## Values of band gap, ionisation energy and electron affinity for films that contain oxygen

The table lists 6 films that contain oxygen together with their band gap, ionisation energy and electron affinity. All values were calculated with HSE06+D3(BJ) in the unnamed code. The crystal structures were relaxed beforehand with PBE, a different method from the one used for these values.

```
crystal          crystal structure    film  band gap (eV)  ionisation energy (eV)  electron affinity (eV)
HfO2(001)                   P2_1/c   7.9 Å           5.86                   8.209                     2.4
InCuO2(11-20)                 R-3m   5.0 Å           1.36                   5.243                     3.9
GaCuO2(10-10)             P6_3/mmc   7.9 Å           1.86                   5.781                     3.9
Rb2SnO2(100)            P2_12_12_1  11.8 Å           2.65                   3.442                     0.8
NaNbO3(10-11)                  R-3   4.5 Å           5.44                   7.599                     2.2
ScInCdO4(11-20)                R3m   8.7 Å           2.83                   6.365                     3.5
```

Of all the crystals here, HfO2(001) has the largest band gap, with 5.86 eV. The smallest band gap is found for InCuO2(11-20), with 1.36 eV. Sorting the rows by band gap reveals a pattern. Crystals whose band gap is larger tend to have an ionisation energy that is higher, though not in every case. The tendency does not hold everywhere. Take Rb2SnO2(100) and InCuO2(11-20). The band gap of Rb2SnO2(100) is 2.65 eV and that of InCuO2(11-20) is 1.36 eV, so Rb2SnO2(100) has the larger band gap. Even so, the ionisation energy of Rb2SnO2(100) is lower than that of InCuO2(11-20), 3.442 eV compared with 5.243 eV.